This table collects the formation energy and maximum atomic spin moment of 13 crystals that contain strontium. The values come from PBE calculations carried out in VASP. Mean atomic mass is determined by the formula and was not calculated.

| crystal | structure | mean atomic mass (u) | formation energy (eV/atom) | max. spin moment of an atom (μB) |
|---|---|---|---|---|
| Sr4Fe2NiPtO12 | I4/mmm | 45.40 | −1.73 | 2.8 |
| Sr2NiTeO6 | P4/mbm | 45.75 | −1.78 | 0.4 |
| SrCr2P2 | Cccm | 50.71 | −0.29 | 2.7 |
| Sr2CoReO6 | I4/m | 51.64 | −2.05 | 2.3 |
| Sr2NiIrO6 | I4/m | 52.21 | −1.64 | 1.6 |
| SrCo2P2 | I4/mmm | 53.49 | −0.85 | 0.4 |
| Sr3Mn4Al4 | I-43m | 53.69 | 0.01 | 2.7 |
| Sr2CoSi2Ge | Fmmm | 60.50 | −0.42 | 0.8 |
| SrCoTeO2 | P4/mmm | 61.23 | −0.65 | 2.0 |
| SrFe3Ge | P4/nmm | 65.56 | 0.13 | 2.2 |
| SrGa9Co2 | P6/mmm | 69.42 | −0.32 | 0.0 |
| SrCoGe | P2_12_12_1 | 73.06 | −0.28 | 0.6 |
| SrGdCu10 | P6/mmm | 73.36 | −0.12 | 6.8 |

No clear relation between formation energy and maximum atomic spin moment is apparent in this table. Dividing the table by whether the crystals contain cobalt gives 6 crystals with a mean maximum atomic spin moment of 1.0 μB and a remainder with a mean of 2.7 μB.